For this exercise we take 10 niobium-doped crystals that contain silicon and tabulate their change in volume per atom, distance to the site's neighbours and density of states near the Fermi level. Every value was calculated with r2SCAN, using the unnamed code.

```json
[
  {"crystal": "Zr2HfTiSi4", "crystal structure": "Pm", "defect": "Nb-doped, cell of 32 atoms", "change in volume (%)": 0.050, "mean distance to neighbours (Å)": 2.720, "DOS within 0.4 eV of the Fermi level (states/eV per atom)": 0.31},
  {"crystal": "WSi2", "crystal structure": "I4/mmm", "defect": "Nb-doped, cell of 48 atoms", "change in volume (%)": 1.380, "mean distance to neighbours (Å)": 2.681, "DOS within 0.4 eV of the Fermi level (states/eV per atom)": 0.14},
  {"crystal": "TiTaSi4", "crystal structure": "F222", "defect": "Nb-doped, cell of 36 atoms", "change in volume (%)": 0.386, "mean distance to neighbours (Å)": 2.858, "DOS within 0.4 eV of the Fermi level (states/eV per atom)": 0.27},
  {"crystal": "Ti5Si3", "crystal structure": "P6_3/mcm", "defect": "Nb-doped, cell of 48 atoms", "change in volume (%)": 0.355, "mean distance to neighbours (Å)": 2.630, "DOS within 0.4 eV of the Fermi level (states/eV per atom)": 0.63},
  {"crystal": "Ti3MoSi4", "crystal structure": "Pmmm", "defect": "Nb-doped, −1.5% biaxial strain in the (010) plane, cell of 32 atoms", "change in volume (%)": 0.336, "mean distance to neighbours (Å)": 2.776, "DOS within 0.4 eV of the Fermi level (states/eV per atom)": 0.54},
  {"crystal": "HfTi7Si8", "crystal structure": "Pm", "defect": "Nb-doped, cell of 32 atoms", "change in volume (%)": 0.217, "mean distance to neighbours (Å)": 2.648, "DOS within 0.4 eV of the Fermi level (states/eV per atom)": 0.36},
  {"crystal": "Ti3TaSi4", "crystal structure": "Pmmm", "defect": "Nb-doped, cell of 32 atoms", "change in volume (%)": 0.046, "mean distance to neighbours (Å)": 2.783, "DOS within 0.4 eV of the Fermi level (states/eV per atom)": 0.55},
  {"crystal": "TiTaSi2", "crystal structure": "P-6m2", "defect": "Nb-doped, cell of 36 atoms", "change in volume (%)": 0.093, "mean distance to neighbours (Å)": 2.814, "DOS within 0.4 eV of the Fermi level (states/eV per atom)": 0.46},
  {"crystal": "W2MoSi6", "crystal structure": "Fmmm", "defect": "Nb-doped, cell of 27 atoms", "change in volume (%)": 0.897, "mean distance to neighbours (Å)": 2.630, "DOS within 0.4 eV of the Fermi level (states/eV per atom)": 0.16},
  {"crystal": "W2Si3Ge", "crystal structure": "Cmmm", "defect": "Nb-doped, cell of 24 atoms", "change in volume (%)": 0.972, "mean distance to neighbours (Å)": 2.635, "DOS within 0.4 eV of the Fermi level (states/eV per atom)": 0.18}
]
```

The change in volume per atom is largest for Nb-doped WSi2 (1.380 %) and smallest for Nb-doped Ti3TaSi4 (0.046 %). The density of states near the Fermi level and the change in volume per atom broadly move in opposite directions: the crystals with a higher density of states near the Fermi level are, for the most part, those with a smaller change in volume per atom. This does not hold for every pair. Although the density of states near the Fermi level of Nb-doped Ti5Si3 (0.63 states/eV per atom) is higher than that of Nb-doped Zr2HfTiSi4 (0.31 states/eV per atom), the change in volume per atom of Nb-doped Ti5Si3 is larger: 0.355 % against 0.050 %. Of the crystals listed, 7 contain titanium. Their mean change in volume per atom is 0.212 %, against 1.083 % for the others.